### The distance to the site's neighbours and density of states near the Fermi level of point defects in crystals that contain boron, calculated

This table holds distance to the site's neighbours and density of states near the Fermi level of 15 point defects in crystals that contain boron, all worked out by calculation in the unnamed code with r2SCAN+rVV10.

<table>
<tr><th>crystal</th><th>crystal structure</th><th>defect</th><th>mean distance to neighbours (Å)</th><th>DOS within 0.4 eV of the Fermi level (states/eV per atom)</th></tr>
<tr><td>MgB2</td><td>P6/mmm</td><td>C-doped, cell of 72 atoms</td><td>1.6894</td><td>0.21</td></tr>
<tr><td>Al4B4AsN7</td><td>Pm</td><td>14.3% C</td><td>1.5057</td><td>0.03</td></tr>
<tr><td>Fe5SiB2</td><td>I4/mcm</td><td>C-doped, cell of 32 atoms</td><td>2.1177</td><td>0.53</td></tr>
<tr><td>WB2</td><td>P6_3/mmc</td><td>Mn-doped, cell of 48 atoms</td><td>2.2969</td><td>0.26</td></tr>
<tr><td>Fe2B</td><td>I4/mcm</td><td>C-doped, cell of 24 atoms</td><td>2.1647</td><td>0.46</td></tr>
<tr><td>VB2</td><td>P6/mmm</td><td>Ti-doped, cell of 24 atoms</td><td>2.3072</td><td>0.36</td></tr>
<tr><td>Ru2B3</td><td>P6_3/mmc</td><td>Ag-doped, cell of 40 atoms</td><td>2.2739</td><td>0.22</td></tr>
<tr><td>Ni2B</td><td>I4/mcm</td><td>N-doped, cell of 24 atoms</td><td>2.1462</td><td>0.62</td></tr>
<tr><td>Co2B</td><td>I4/mcm</td><td>P-doped, cell of 24 atoms</td><td>2.1974</td><td>0.70</td></tr>
<tr><td>ThCr2B6</td><td>Immm</td><td>5.56% F</td><td>2.0887</td><td>0.43</td></tr>
<tr><td>ThNi2B2C</td><td>I4/mmm</td><td>Fe-doped, cell of 30 atoms</td><td>2.0463</td><td>0.48</td></tr>
<tr><td>Mo5SiB2</td><td>I4/mcm</td><td>5% Cr</td><td>2.3383</td><td>0.60</td></tr>
<tr><td>YB4</td><td>P4/mbm</td><td>Zr-doped, cell of 40 atoms</td><td>2.7905</td><td>0.11</td></tr>
<tr><td>AlBP2</td><td>C2/m</td><td>S-doped, cell of 48 atoms</td><td>2.2794</td><td>0.08</td></tr>
<tr><td>NiB</td><td>Cmcm</td><td>8.33% Cu</td><td>2.1905</td><td>0.30</td></tr>
</table>

There is no clear relation between the distance to the site's neighbours and the density of states near the Fermi level in this table.